For 11 films that contain indium I calculated the ionisation energy, minimum direct gap and electron affinity with RPBE, running the calculations in VASP 6.6.1. The results are in the table that follows. All structures come from an earlier relaxation with PBEsol.

| crystal | crystal structure | film | ionisation energy (eV) | minimum direct gap (eV) | electron affinity (eV) |
|---|---|---|---|---|---|
| InAs(110) | zinc blende | 6.4 Å | 4.8 | 1.0 | 4.34 |
| GaInO3(001) | C2/m | 11.8 Å | 6.3 | 0.7 | 5.64 |
| InN(11-20) | wurtzite | 8.8 Å | 5.2 | 0.5 | 4.70 |
| GaInSb2(11-20) | P3m1 | 4.5 Å | 4.9 | 1.3 | 3.60 |
| Sc3In2N5(010) | Immm | 4.6 Å | 3.9 | 1.1 | 2.74 |
| In2S3(0001) | R-3c | 8.8 Å | 6.8 | 2.0 | 4.87 |
| Lu3InN4(010) | C2/m | 8.3 Å | 3.3 | 0.4 | 2.89 |
| GaInTe2(11-20) | R-3m | 4.2 Å | 5.1 | 0.5 | 4.54 |
| InAlN2(010) | Pmc2_1 | 17.3 Å | 5.0 | 1.2 | 3.91 |
| Al2InAsP2(11-20) | P3m1 | 8.0 Å | 5.4 | 1.6 | 4.03 |
| AlIn2P2N(11-20) | P3m1 | 5.8 Å | 5.0 | 0.8 | 4.28 |

A higher ionisation energy usually goes with a larger electron affinity here. Compare InAlN2(010) with InAs(110). Although InAlN2(010) has the higher ionisation energy, 5.0 eV against 4.8 eV, its electron affinity of 3.91 eV is smaller than that of InAs(110), 4.34 eV. The tendency is likewise broken by Al2InAsP2(11-20) and GaInTe2(11-20): the ionisation energy is higher for Al2InAsP2(11-20) (5.4 eV) than for GaInTe2(11-20) (5.1 eV), but the electron affinity is smaller for Al2InAsP2(11-20) (4.03 eV) than for GaInTe2(11-20) (4.54 eV).